## Results for point defects in crystals that contain zinc: distance to the site's neighbours and maximum gap near the Fermi level

The table below lists the distance to the site's neighbours and maximum gap near the Fermi level of 11 point defects in crystals that contain zinc. All values were calculated with PBE+D3(BJ) in VASP.

| crystal | crystal structure | defect | mean distance to neighbours (Å) | max. gap near the Fermi level (eV) |
|---|---|---|---|---|
| ZnSnSe2 | R3m | Bi-doped, cell of 28 atoms | 2.946 | 0.32 |
| ZnSnTe2 | R3m | Hg-doped, cell of 28 atoms | 2.794 | 0.23 |
| ZnPbSeS | P3m1 | In-doped, cell of 32 atoms | 2.654 | 0.45 |
| MgZnCl4 | C2/m | 25% Ga | 2.593 | 2.43 |
| ZnSn2O3 | P2_1/m | Au-doped, cell of 24 atoms | 2.566 | 0.45 |
| ZnCdSeS | R3m | 25% P | 2.368 | 0.86 |
| ZnPb3O4 | P4mm | 16.7% In | 2.215 | 0.72 |
| ZnSn3O4 | I4mm | 8.33% Sb | 2.117 | 1.10 |
| ZnAl2SiO6 | P-3m1 | Ga-doped, cell of 40 atoms | 2.037 | 2.42 |
| ZnSiN2 | R3m | Li-doped, +0.8% biaxial strain in the (0001) plane, cell of 28 atoms | 1.951 | 0.88 |
| MgZnO2 | Pmma | Al-doped, cell of 32 atoms | 1.893 | 1.50 |

The largest maximum gap near the Fermi level in the table belongs to MgZnCl4 with 25% Ga (2.43 eV), and the smallest to Hg-doped ZnSnTe2 (0.23 eV). In this table, a larger distance to the site's neighbours mostly goes along with a smaller maximum gap near the Fermi level.

Li-doped ZnSiN2 and MgZnCl4 with 25% Ga are one counterexample. The distance to the site's neighbours of MgZnCl4 with 25% Ga (2.593 Å) is larger than that of Li-doped ZnSiN2 (1.951 Å), but the maximum gap near the Fermi level of MgZnCl4 with 25% Ga (2.43 eV) is larger than that of Li-doped ZnSiN2 (0.88 eV). The crystals MgZnCl4 with 25% Ga and Au-doped ZnSn2O3 have nearly the same distance to the site's neighbours, 2.593 Å and 2.566 Å, but clearly different values of the maximum gap near the Fermi level, 2.43 eV and 0.45 eV.